The table lists the work function, mean nearest-neighbour distance and density of states near the Fermi level of 12 films with (001) faces. The values were calculated with PBEsol in the unnamed code.

```
crystal         crystal structure                     film  work function (eV)  mean nearest-neighbour distance (Å)  DOS within 0.2 eV of the Fermi level (states/eV per atom)
Pt2SiGe(001)                 P2_1                    5.4 Å               4.824                                2.369                                                      0.276
CoRuMoB4(001)                   –  12 Å, Ru at the surface               5.129                                1.956                                                      0.341
BaPt4Si4(001)                I4/m                    9.2 Å               4.337                                2.480                                                      0.351
TaSi2(001)                 I4/mmm                    8.2 Å               4.152                                2.542                                                      0.383
Ni3Sn2Sb2(001)               C2/m                    5.1 Å               4.340                                2.518                                                      0.573
ThSb(001)               rock salt                    9.4 Å               3.331                                3.068                                                      0.612
LaMnSi2(001)                 Cmcm                    8.0 Å               3.681                                2.510                                                      0.626
CrCoSi2(001)                 P2_1                    9.0 Å               4.016                                2.305                                                      0.633
CoIrSiGe(001)                P2_1                    9.4 Å               4.808                                2.350                                                      0.717
LuNi4P2(001)             P4_2/mnm                    7.1 Å               4.504                                2.284                                                      0.863
V4Pd5(001)                      –   7 Å, Pd at the surface               4.511                                2.509                                                      1.103
ZrHfAg(001)                     –  12 Å, Hf at the surface               3.926                                2.944                                                      1.555
```

Most crystals with a larger mean nearest-neighbour distance show a smaller work function. V4Pd5(001) goes against this tendency when set beside CrCoSi2(001). Its mean nearest-neighbour distance is larger (2.509 Å against 2.305 Å). Its work function is larger (4.511 eV against 4.016 eV).

The smallest work function is found for ThSb(001), with 3.331 eV. The largest is found for CoRuMoB4(001), with 5.129 eV. With a mean nearest-neighbour distance of 2.510 Å, LaMnSi2(001) is close to V4Pd5(001) at 2.509 Å. Yet the work function of LaMnSi2(001) is 3.681 eV, against 4.511 eV for V4Pd5(001).